### Computed lattice parameter a and formation energy for a set of crystals of space group Pmmm that contain boron

Each row of the table corresponds to one of 12 crystals of space group Pmmm that contain boron and gives its lattice parameter a and formation energy. The values were calculated with PBEsol using VASP 6.6.1.

```
crystal     a (Å)  formation energy (eV/atom)
Ti2TaNbB8   3.057                       -0.96
HfTiTaNbB8  3.082                       -0.93
Zr2HfMoB8   3.125                       -0.90
Zr2TaMoB8   3.113                       -0.81
MgHfB4      3.113                       -0.57
VMnB4       2.952                       -0.54
NbMnB4      3.047                       -0.51
Cr3AlB4     2.902                       -0.49
TaMnB4      3.044                       -0.48
CdGeB4      3.095                        0.52
CdSiB4      3.068                        0.52
CdSnB4      3.139                        0.53
```

Of all entries, CdSnB4 has the largest lattice parameter a, at 3.139 Å, while Cr3AlB4 has the smallest lattice parameter a, at 2.902 Å. There is no evident connection between the lattice parameter a and the formation energy of the crystals listed here. The lattice parameter a follows no single direction through the series VMnB4 2.952 Å, NbMnB4 3.047 Å, TaMnB4 3.044 Å, in which only one element changes, going down its group.

The calculations say nothing about whether each of these crystals can be made, and a number of them exist only on paper.